The table below lists the gap between filled and empty levels and defect formation energy of 9 point defects in crystals that contain scandium, all calculated with PBE in Quantum ESPRESSO.

<table>
<tr><th>crystal</th><th>crystal structure</th><th>defect</th><th>gap between filled and empty levels (eV)</th><th>defect formation energy (eV)</th></tr>
<tr><td>LaY2ScO6</td><td>R3</td><td>Y-on-La antisite, cell of 40 atoms</td><td>4.275</td><td>−0.22</td></tr>
<tr><td>ScAl2InN4</td><td>R3m</td><td>In-on-Sc antisite, cell of 32 atoms</td><td>1.800</td><td>4.81</td></tr>
<tr><td>Sc2ZnS4</td><td>spinel</td><td>S vacancy, cell of 27 atoms</td><td>0.941</td><td>3.48</td></tr>
<tr><td>ScGaInN3</td><td>P3m1</td><td>In-on-Ga antisite, cell of 24 atoms</td><td>0.915</td><td>0.74</td></tr>
<tr><td>ScN</td><td>zinc blende</td><td>Sc vacancy, cell of 31 atoms</td><td>0.445</td><td>6.06</td></tr>
<tr><td>ScHO2</td><td>Pnma</td><td>H vacancy, cell of 31 atoms</td><td>0.278</td><td>3.01</td></tr>
<tr><td>ScInN2</td><td>Amm2</td><td>In vacancy (site 3 of 3), cell of 23 atoms</td><td>0.000</td><td>4.11</td></tr>
<tr><td>Sc3In2N5</td><td>C2/m</td><td>N vacancy (next to 1 In and 5 Sc), cell of 29 atoms</td><td>0.000</td><td>2.96</td></tr>
<tr><td>Sc4AlInN6</td><td>Cmmm</td><td>N vacancy (site 2 of 4), cell of 23 atoms</td><td>0.000</td><td>1.58</td></tr>
</table>

Splitting the table, the 6 crystals that contain nitrogen come to a mean gap between filled and empty levels of 0.527 eV, and the others to 1.831 eV. Comparing the defect formation energy with the gap between filled and empty levels row by row, no consistent pattern shows up.

The defect energies are for neutral defects, with atoms exchanged with the pure elements.